## Densities of states near the Fermi level across crystals of space group P-6m2

This table holds densities of states near the Fermi level for 12 crystals of space group P-6m2. The values come from r2SCAN+rVV10 calculations in VASP 6.6.1. All calculations use structures relaxed earlier with PBE+D3(BJ). Mean atomic masses are taken from the formula and were not calculated.

| crystal | DOS within 0.2 eV of the Fermi level (states/eV per atom) | mean atomic mass (u) |
|---|---|---|
| BiSbAs2I2 | 1.0 | 122 |
| NbBiTe4 | 0.8 | 135 |
| VBiAs2Cl2 | 0.7 | 80 |
| WPCl | 0.6 | 83 |
| VReSe4 | 0.5 | 92 |
| NbBiAs2Cl2 | 0.5 | 87 |
| TaBiAs2Cl2 | 0.5 | 102 |
| ReSnSe2S2 | 0.4 | 88 |
| VAsSe4 | 0.2 | 74 |
| VWS4 | 0.1 | 61 |
| WMoS2O2 | 0.1 | 63 |
| TiMoSe2S2 | 0.1 | 61 |

The mean atomic mass tends to be higher where the density of states near the Fermi level is higher. One exception: VBiAs2Cl2 has a higher density of states near the Fermi level than VReSe4 (0.7 states/eV per atom against 0.5 states/eV per atom), while its mean atomic mass is lower (80 u against 92 u).